# Change in volume per atom, distance to the site's neighbours and substitution energy of indium-doped crystals

All the values in the table below come from calculations, not measurements: MACE-MPA-0 in MACE 0.3.16 was used to work out the change in volume per atom, distance to the site's neighbours and substitution energy of 12 indium-doped crystals.

```
crystal	crystal structure	defect	change in volume (%)	mean distance to neighbours (Å)	substitution energy (eV)
KAlSiO4	P31c	In-doped, cell of 42 atoms	4.475	2.03	6.741
SiGeSn2O8	P2	In-doped, cell of 48 atoms	1.761	2.11	1.557
AlAgO2	R-3m	In-doped, cell of 28 atoms	4.318	2.16	4.180
SrSnO3	Imma	In-doped, cell of 30 atoms	1.707	2.17	1.574
SrZrO3	Pnma	In-doped, cell of 40 atoms	0.480	2.19	6.305
Co3NiSi8	Pm-3m	In-doped, cell of 24 atoms	2.699	2.47	1.632
ZnGa2SiAs4	I-42m	In-doped, cell of 40 atoms	1.166	2.63	0.397
W4Si7Ge	Amm2	In-doped, cell of 36 atoms	1.460	2.71	2.869
Zr10Sn7	P-31m	In-doped, cell of 34 atoms	-0.112	2.84	0.701
LiTlPd2	I4/mmm	In-doped, cell of 32 atoms	-0.424	2.84	-0.806
Ta	bcc	In-doped, cell of 32 atoms	0.260	2.94	0.286
ThCoSn	P-62m	In-doped, cell of 27 atoms	0.008	3.10	0.490
```

The largest change in volume per atom in this table is that of In-doped KAlSiO4, 4.475 %, while the smallest is that of In-doped LiTlPd2, -0.424 %. In most cases, a crystal whose change in volume per atom is larger has a smaller distance to the site's neighbours.

Compared with In-doped SrSnO3, In-doped Co3NiSi8 has the larger change in volume per atom (2.699 % against 1.707 %), yet its distance to the site's neighbours of 2.47 Å is larger than the 2.17 Å of In-doped SrSnO3. Comparing In-doped W4Si7Ge with In-doped SrZrO3 gives another counter-example. Of the two, In-doped W4Si7Ge has the larger change in volume per atom, 1.460 % rather than 0.480 %, and yet the distance to the site's neighbours of In-doped W4Si7Ge, 2.71 Å, is larger than the 2.19 Å found for In-doped SrZrO3.

We treat the defects as neutral, and the energies assume that atoms are exchanged with the pure elements.